**Crystals that contain nitrogen: transverse speed of sound, longitudinal speed of sound and formation energy**

The transverse speed of sound, longitudinal speed of sound and formation energy of 15 crystals that contain nitrogen were computed at the PET-MAD-S 1.6 level with UPET 0.3.1. The table below collects the results. The calculations did not settle whether every crystal listed can be made. Some are known only on paper.

\begin{tabular}{lrrr}
\hline
crystal & transverse speed of sound (km/s) & longitudinal speed of sound (km/s) & formation energy (eV/atom) \\
\hline
Y3Sc3AlN7 (Cm) & 4.880 & 8.0 & -1.907 \\
Zr3Hf3CN5 (P31m) & 3.976 & 6.7 & -1.793 \\
TiMoN2 (Imm2) & 5.310 & 8.5 & -1.236 \\
Zn2InN (Cmcm) & 1.771 & 3.9 & 0.084 \\
TaMoN2 (Pnnm) & 3.800 & 6.5 & -0.838 \\
Sc4InN5 (C2/m) & 5.170 & 8.5 & -1.763 \\
Ge3Sn3N8 (C2) & 3.335 & 6.1 & 0.067 \\
Ti2SiN (P6\_3/mmc) & 4.742 & 8.2 & -1.331 \\
Sc2AlGa3In2N8 (C2/m) & 4.209 & 7.6 & -0.740 \\
Ga5BAs2N4 (P3m1) & 3.570 & 6.4 & -0.344 \\
Zr2HfN3 (P-3m1) & 3.756 & 6.4 & -1.964 \\
ScTi2N3 (Immm) & 5.705 & 9.6 & -2.069 \\
NaLi2Sc3N3Cl3 (Cm) & 3.796 & 6.5 & -1.845 \\
Ti2NbMoN4 (Cmmm) & 3.916 & 7.7 & -1.329 \\
ZrHf5C3N3 (Cm) & 3.673 & 6.0 & -1.590 \\
\hline
\end{tabular}

A higher transverse speed of sound generally went together with a higher longitudinal speed of sound. One exception was Y3Sc3AlN7: its transverse speed of sound was higher than that of Ti2SiN (4.880 km/s against 4.742 km/s), yet its longitudinal speed of sound was lower (8.0 km/s against 8.2 km/s). Averaged over the 4 crystals that contain titanium, the longitudinal speed of sound was 8.5 km/s. For the remaining crystals the mean was 6.6 km/s. ScTi2N3 had the highest longitudinal speed of sound in the table (9.6 km/s), and Zn2InN had the lowest longitudinal speed of sound (3.9 km/s).